## Table of electron affinity, band gap and ionisation energy for films with (010) faces

Scope: 16 films with (010) faces. Quantities: electron affinity, band gap and ionisation energy. Method: LDA, run in GPAW. The geometries used here come from an earlier relaxation with r2SCAN.

| crystal | crystal structure | film | electron affinity (eV) | band gap (eV) | ionisation energy (eV) |
|---|---|---|---|---|---|
| PbF2(010) | Pnma | 7.7 Å | 2.4 | 4.30 | 6.679 |
| ZrHfO4(010) | Pmmn | 7.1 Å | 3.0 | 3.32 | 6.327 |
| TlBS3(010) | P2_1/c | 11.8 Å | 3.0 | 1.77 | 4.790 |
| SiGe5(010) | Imm2 | 12.1 Å, H-capped | 3.6 | 0.73 | 4.319 |
| Si3Ge(010) | Pmc2_1 | 6.7 Å, H-capped | 3.7 | 0.97 | 4.699 |
| Li3AlGa2Se3S3(010) | Cm | 11.0 Å | 3.9 | 2.02 | 5.947 |
| Ga4InP5(010) | Cm | 3.9 Å | 3.9 | 1.82 | 5.768 |
| AlGaInP3(010) | Cm | 7.9 Å | 4.3 | 1.32 | 5.651 |
| Ga3AlN4(010) | Cm | 4.7 Å | 4.4 | 1.42 | 5.795 |
| GaIn2SbAs2(010) | Imm2 | 19.3 Å | 4.4 | 0.25 | 4.670 |
| Ga3In3Sb2As4(010) | Cm | 19.2 Å | 4.4 | 0.22 | 4.647 |
| Al2Se3(010) | Cc | 10.0 Å | 4.4 | 1.68 | 6.128 |
| GaIn2AsP2(010) | Cc | 18.5 Å | 4.5 | 0.78 | 5.275 |
| Al2GaAsP2(010) | Imm2 | 9.8 Å | 4.7 | 0.83 | 5.572 |
| OsP2(010) | Pnnm | 14.7 Å | 5.1 | 0.50 | 5.611 |
| PbO2(010) | Pbcn | 8.9 Å | 7.1 | 0.24 | 7.326 |

As a rule, the band gap is smaller for the crystals whose electron affinity is larger. Compare Al2Se3(010) and SiGe5(010). The electron affinity is 4.4 eV for Al2Se3(010) and 3.6 eV for SiGe5(010), and the band gap is 1.68 eV for Al2Se3(010) and 0.73 eV for SiGe5(010). The crystal with the larger electron affinity thus has the larger band gap, against the tendency. The electron affinity ranges from 2.4 eV for PbF2(010) to 7.1 eV for PbO2(010).